Using r2SCAN as implemented in VASP, we computed the substitution energy and maximum gap near the Fermi level of 11 point defects in crystals that contain iodine. The table below summarizes these values.

| crystal | crystal structure | defect | substitution energy (eV) | max. gap near the Fermi level (eV) |
|---|---|---|---|---|
| ThSnI6 | P-31c | Sc-doped, cell of 32 atoms | 1.9 | 1.757 |
| RbKIBr | P4/mmm | Te-doped, cell of 32 atoms | 2.6 | 3.130 |
| Y3C2I | P-3m1 | P-doped, cell of 24 atoms | -2.0 | 0.476 |
| Mg2AlIN2 | I-4m2 | Ga-doped, cell of 30 atoms | 2.7 | 2.408 |
| Cs2PtI6 | Fm-3m | Al-doped, cell of 36 atoms | -1.3 | 0.644 |
| LiIO3 | P6_3 | Co-doped, cell of 30 atoms | 3.7 | 2.381 |
| CuI | zinc blende | Br-doped, cell of 32 atoms | -0.2 | 1.609 |
| NaIO4 | I4_1/a | Mg-doped, cell of 24 atoms | -1.0 | 2.094 |
| ZnAg2I4 | Pmn2_1 | Li-doped, cell of 28 atoms | -0.2 | 2.635 |
| K3I2Cl | P-3m1 | Te-doped, cell of 24 atoms | 2.7 | 3.275 |
| InI | Cmcm | Zn-doped, cell of 28 atoms | 1.5 | 0.867 |

The substitution energy and the maximum gap near the Fermi level largely move together, so a higher substitution energy mostly comes with a larger maximum gap near the Fermi level. Compare Co-doped LiIO3 with Te-doped RbKIBr. The substitution energy is higher for Co-doped LiIO3 (3.7 eV against 2.6 eV), but the maximum gap near the Fermi level of Co-doped LiIO3 is smaller (2.381 eV against 3.130 eV).